Crystals that contain titanium: formation energy and mean nearest-neighbour distance

We calculated the formation energy and mean nearest-neighbour distance of 11 crystals that contain titanium. The method was revTPSS, and the program was VASP. The mean atomic mass in the table comes from the formula alone. No calculation was needed for it.

```
crystal      structure  formation energy (eV/atom)  mean nearest-neighbour distance (Å)  mean atomic mass (u)
Ti2VC3           P-3m1                     -0.8649                               2.1196                  30.5
TiVCN              R3m                     -1.1378                               2.0829                  31.2
TiNbC2          P4/mmm                     -0.8900                               2.1940                  41.2
TiNbCN             R3m                     -1.2007                               2.1577                  41.7
TiRuCN             R3m                     -0.4407                               2.0352                  43.7
Ba2ZrTiO6        Fm-3m                     -3.2332                               2.1935                  51.0
TiSi3Ge4         P-43m                      0.2620                               2.4375                  52.8
BaTi2PbO6         Amm2                     -2.7580                               2.0764                  53.6
TiTaCN             R3m                     -1.2013                               2.1598                  63.7
ZrTiPb2O6       P4/mmm                     -2.3807                               2.1558                  64.9
Ti2PdPtSiGe      P-4m2                     -0.7389                               2.5327                  83.0
```

Within this set, the formation energy does not follow the mean nearest-neighbour distance in any evident way. In mean nearest-neighbour distance, TiNbC2 and Ba2ZrTiO6 are almost the same, with 2.1940 Å and 2.1935 Å. In formation energy, they differ markedly, with -0.8900 eV/atom and -3.2332 eV/atom.